### Crystals that contain cadmium, calculated band gaps

The following table contains calculated values of the band gaps for 16 crystals that contain cadmium. The calculations were carried out in GPAW 26.7.0 with LDA. The crystal structures had been relaxed with r2SCAN before these calculations. The values of the mean atomic mass follow directly from the chemical formula and are not calculated results.

```
crystal      structure  band gap (eV)  mean atomic mass (u)
CdSb              Pbca            0.0                117.09
K4CdSb2           R-3m            0.7                 73.19
CdAg2SiTe4         I-4            0.4                108.33
CdS             P6_3mc            0.8                 72.23
ZnCd3S4          P-43m            1.0                 66.36
CdSn2Pb2Te5       P4mm            0.0                140.22
BeCd2SeS2         Imm2            1.3                 62.82
CdSi2SnO6         C2/c            2.9                 38.33
SrCdO2          P4/mmm            0.0                 58.01
MgCdHgTe3         P3m1            0.2                120.02
AlCd2AgSe4        Pmm2            0.0                 84.44
Cd2TeSe           C222            0.3                107.85
ZnCdSeS           Pmm2            0.7                 72.21
CdPb3Te4        I4/mmm            0.0                155.55
AlTlCdTe4          I-4            0.5                122.02
MgCdB4H16         Cmm2            4.2                  8.91
```

Crystals with a higher mean atomic mass mostly have a smaller band gap. This does not hold for AlTlCdTe4 and SrCdO2. The mean atomic mass of AlTlCdTe4 is higher (122.02 u against 58.01 u), but its band gap is larger (0.5 eV against 0.0 eV). Another deviation is observed for MgCdHgTe3 relative to AlCd2AgSe4. The mean atomic mass of MgCdHgTe3 is higher (120.02 u versus 84.44 u), whereas the band gap of MgCdHgTe3, at 0.2 eV, is larger than that of AlCd2AgSe4, at 0.0 eV.